**Change in volume per atom, maximum gap near the Fermi level and distance to the site's neighbours for a set of point defects in crystals that contain silicon**

The values in the table come from r2SCANh calculations in the unnamed code and give the change in volume per atom, maximum gap near the Fermi level and distance to the site's neighbours of 9 point defects in crystals that contain silicon.

| crystal | crystal structure | defect | change in volume (%) | max. gap near the Fermi level (eV) | mean distance to neighbours (Å) |
|---|---|---|---|---|---|
| SiO2 | I-42d | 12.5% Li | 6.10 | 4.60 | 1.86 |
| Sr3SiO | Pnma | S-doped, cell of 40 atoms | 4.16 | 1.17 | 2.80 |
| ZnAg2SiO4 | Pc | Cd-doped, cell of 32 atoms | 2.10 | 1.75 | 2.15 |
| Si3N4 | P6_3/m | 4.17% Nb | 1.81 | 2.06 | 1.97 |
| SiC | zinc blende | S-doped, cell of 54 atoms | 1.72 | 1.92 | 2.20 |
| Si2N2O | Cmc2_1 | W-doped, cell of 60 atoms | 1.60 | 2.65 | 1.94 |
| ZnCu2SiSe4 | Pmn2_1 | 12.5% Cd | 0.75 | 1.63 | 2.63 |
| WSi2 | P6_222 | Ge-doped, cell of 27 atoms | 0.68 | 0.52 | 2.64 |
| BaSi2 | Pnma | 3.12% Cl | 0.16 | 1.00 | 3.14 |

The maximum gap near the Fermi level ranges from 0.52 eV for Ge-doped WSi2 to 4.60 eV for SiO2 with 12.5% Li. The table shows a general tendency for the maximum gap near the Fermi level to decrease as the distance to the site's neighbours increases, although not in every case. S-doped Sr3SiO and Ge-doped WSi2 go against this tendency: S-doped Sr3SiO has the larger distance to the site's neighbours (2.80 Å against 2.64 Å), yet its maximum gap near the Fermi level is larger (1.17 eV against 0.52 eV).